Crystals that contain calcium: formation energy and volume per atom

The table below gives the formation energy and volume per atom of 11 crystals that contain calcium, calculated with PBE+D4 in CP2K 2026.2. Mean atomic masses are included for reference. They are fixed by the composition and do not come from the calculations.

| crystal | structure | mean atomic mass (u) | formation energy (eV/atom) | volume per atom (Å³) |
|---|---|---|---|---|
| BaCa2BiN | P4/mmm | 88 | -0.8677 | 27.7 |
| CaAlAgAs2 | Pmmm | 65 | -0.0465 | 26.5 |
| Ca4Cd4As3PCl4 | P-6m2 | 63 | -1.0974 | 28.2 |
| CaZn5 | F-43m | 61 | -0.0737 | 17.4 |
| CaAlCuAs2 | Pmmm | 56 | -0.0617 | 24.9 |
| NaCaAlAs2 | Pmmm | 48 | -0.0435 | 28.1 |
| CaAgO2 | Cmme | 45 | -1.6125 | 13.4 |
| Rb2CaH2Cl2 | P4/mmm | 41 | -1.3396 | 29.9 |
| CaCuSO | Pmmm | 38 | -1.2348 | 16.4 |
| CaCuO2 | P4/mmm | 34 | -1.8055 | 11.9 |
| CaO2 | I4/mmm | 24 | -1.9454 | 12.3 |

Taken as a whole, the table suggests that a higher mean atomic mass usually accompanies a higher formation energy. One departure from the trend involves NaCaAlAs2 and BaCa2BiN. The formation energy is -0.0435 eV/atom for NaCaAlAs2 and -0.8677 eV/atom for BaCa2BiN, whereas the mean atomic mass is 48 u and 88 u respectively, so the mean atomic mass of NaCaAlAs2 is lower despite its higher formation energy.